# Calculated band gap and mean nearest-neighbour distance for crystals with the half-Heusler structure

Calculated data: band gap and mean nearest-neighbour distance of 7 crystals with the half-Heusler structure. Method: PBE+rVV10L. Program: VASP.

```
crystal  band gap (eV)  mean nearest-neighbour distance (Å)
HgHF               0.7                               2.3780
CaHF               4.6                               2.3607
VMoSi              0.0                               2.5387
ZnHF               2.0                               2.1401
CdHF               2.1                               2.3204
VCoSi              0.6                               2.3404
VWSi               0.0                               2.5511
```

The largest mean nearest-neighbour distance is that of VWSi, at 2.5511 Å. The smallest mean nearest-neighbour distance is that of ZnHF, at 2.1401 Å. The mean nearest-neighbour distance mostly runs against the band gap. A larger band gap tends to mean a smaller mean nearest-neighbour distance. An example that breaks the trend is CaHF, whose band gap of 4.6 eV is larger than the 2.0 eV of ZnHF, but whose mean nearest-neighbour distance of 2.3607 Å is larger than the 2.1401 Å of ZnHF. For ZnHF 2.1401 Å, CdHF 2.3204 Å, HgHF 2.3780 Å, only one element differs, going down its group. Each step raises the mean nearest-neighbour distance.